**Computed densities of states near the Fermi level of selected crystals that contain tungsten**

This table collects calculated densities of states near the Fermi level for 9 crystals that contain tungsten, obtained with LDA in PySCF. Before these calculations, the structures were relaxed with a different method, PBEsol. The mean atomic mass in the table is not a calculated result but follows directly from the formula.

| crystal | mean atomic mass (u) | DOS within 0.2 eV of the Fermi level (states/eV per atom) |
|---|---|---|
| TaWN (P4/nmm) | 126 | 0.23 |
| CoW (Pmma) | 121 | 0.83 |
| CoW (R-3m) | 121 | 1.08 |
| HfWCN (P3m1) | 97 | 0.31 |
| NbWCN (P3m1) | 76 | 0.13 |
| WO2 (P4_2/mnm) | 72 | 0.24 |
| VWCN (P3m1) | 65 | 0.19 |
| WSiC2 (Pmn2_1) | 59 | 0.45 |
| Sc2WN2O2 (P-6m2) | 48 | 0.31 |

The highest density of states near the Fermi level belongs to CoW (R-3m), at 1.08 states/eV per atom, while NbWCN has the lowest, at 0.13 states/eV per atom. No clear connection between the density of states near the Fermi level and the mean atomic mass can be seen in this table. Taking the 5 crystals that contain nitrogen separately, their mean density of states near the Fermi level is 0.23 states/eV per atom, compared with 0.65 states/eV per atom for the remaining crystals.

The results say nothing about whether each crystal can be made. Some of them have been described only on paper.